# Table of mean nearest-neighbour distance and minimum optical phonon frequency for crystals of space group Fm-3m that contain oxygen

For 10 crystals of space group Fm-3m that contain oxygen, the mean nearest-neighbour distance and minimum optical phonon frequency were calculated with PBE using the unnamed code. The values are given below.

```
crystal,mean nearest-neighbour distance (Å),min. optical phonon at Γ (cm⁻¹)
Ba2ZnMoO6,2.150,98
Sr2MgBiO6,2.224,-134
LiOsPb2O6,2.098,-144
Sr2HfPbO6,2.254,-184
CaLaTi2O6,2.122,-187
LiOsSn2O6,2.085,-194
Ca2LiOsO6,2.060,-194
LiOsGe2O6,2.054,-253
LiOsSi2O6,2.043,-304
Mg2TaAlO6,2.036,-307
```

Of all entries, Sr2HfPbO6 has the largest mean nearest-neighbour distance, at 2.254 Å, while Mg2TaAlO6 has the smallest mean nearest-neighbour distance, at 2.036 Å. Where a crystal has a higher minimum optical phonon frequency than another, its mean nearest-neighbour distance is in most cases larger as well. A counterexample is given by Ba2ZnMoO6 and Sr2HfPbO6. Although Ba2ZnMoO6 has the higher minimum optical phonon frequency (98 cm⁻¹ against −184 cm⁻¹), a smaller mean nearest-neighbour distance is obtained for it (2.150 Å against 2.254 Å). A steady increase in mean nearest-neighbour distance is seen when one element is replaced by the next one down its group: LiOsSi2O6 2.043 Å, LiOsGe2O6 2.054 Å, LiOsSn2O6 2.085 Å, LiOsPb2O6 2.098 Å.

Negative values in the phonon table are used to denote imaginary frequencies, and an imaginary frequency indicates that the structure is not stable in this form.